Crystals that contain carbon, calculated Poisson's ratio and elastic constant C12

The table below lists the Poisson's ratio and elastic constant C12 of 10 crystals that contain carbon, calculated with PET-OMat-S in UPET 0.3.1.

```
crystal   structure  Poisson's ratio  C12 (GPa)
NbCrAlC      P6_3mc             0.22         82
Ta2Si3C5        R3m             0.28         93
HfVMoC2         R3m             0.28        109
HfTaVC2         R3m             0.25        115
Hf2TiCN2       P3m1             0.22        129
Zr5C2N3       P-6m2             0.36        134
Ta2CrC3       P-3m1             0.23        147
Ta2NbC3       P-3m1             0.26        176
Ta4MoC5        R-3m             0.27        191
Ta2W4CN5       P3m1             0.24        261
```

Sorting by the elastic constant C12 does not put the Poisson's ratio in any recognisable order here. At the top of the range in elastic constant C12 sits Ta2W4CN5 with 261 GPa, and at the bottom NbCrAlC with 82 GPa.